What follows is a table of mean nearest-neighbour distance and minimum direct gap for 8 crystals that contain oxygen, computed with the unnamed plane-wave code at the r2SCAN level.

```
crystal    structure  mean nearest-neighbour distance (Å)  minimum direct gap (eV)
NbGaO4         P-4m2                                1.922                     2.68
Al2O3          P-4m2                                1.934                     0.99
SnO2            C2/m                                1.988                     1.89
BaTi2PbO6       Amm2                                2.019                     2.96
Mg3ZnO4         R-3m                                2.104                     4.14
CsLiNb2O6     P4/mmm                                2.175                     1.90
ZrHfO4          R-3m                                2.192                     4.15
La3LuO6           Cm                                2.305                     4.33
```

In general, the minimum direct gap follows the mean nearest-neighbour distance: where the mean nearest-neighbour distance is larger, the minimum direct gap is usually larger too. An example that runs the other way is SnO2, whose mean nearest-neighbour distance of 1.988 Å is larger than the 1.922 Å of NbGaO4, while its minimum direct gap, 1.89 eV, is smaller than the 2.68 eV found for NbGaO4. A close match in mean nearest-neighbour distance does not imply a close match in minimum direct gap, as the comparison of NbGaO4 and Al2O3 shows: their mean nearest-neighbour distances are 1.922 Å and 1.934 Å, their minimum direct gaps 2.68 eV and 0.99 eV. Among the crystals listed, the largest minimum direct gap belongs to La3LuO6 (4.33 eV) and the smallest minimum direct gap to Al2O3 (0.99 eV).